Transverse speed of sound and band gap for crystals of space group C2/m that contain sulfur

We calculated the transverse speed of sound and band gap of 10 crystals of space group C2/m that contain sulfur with PBEsol, using VASP. The values are collected below.

\begin{tabular}{lrr}
\hline
crystal & transverse speed of sound (km/s) & band gap (eV) \\
\hline
Pb2SeS & 1.97 & 0.18 \\
NaCu3S2 & 1.90 & 0.27 \\
Pb4TeSeS2 & 1.91 & 0.32 \\
Pb4Te2SeS & 1.86 & 0.42 \\
CdPbS2 & 2.03 & 0.52 \\
MgS2 & 2.25 & 0.94 \\
NaLiS2 & 3.07 & 1.36 \\
Na3ScIn2S6 & 2.91 & 1.78 \\
Na2LiY3S6 & 3.09 & 2.08 \\
La4SeSO4 & 2.90 & 2.63 \\
\hline
\end{tabular}

Across the table the band gap ranges from 0.18 eV for Pb2SeS to 2.63 eV for La4SeSO4. There is a general tendency for the transverse speed of sound to be higher in crystals where the band gap is larger. Pb4Te2SeS and Pb2SeS break the pattern. Pb4Te2SeS has the larger band gap, 0.42 eV to 0.18 eV, but its transverse speed of sound is lower, 1.86 km/s to 1.97 km/s. Averaged over the 4 crystals that contain lead, the band gap is 0.36 eV. For the rest it is 1.51 eV.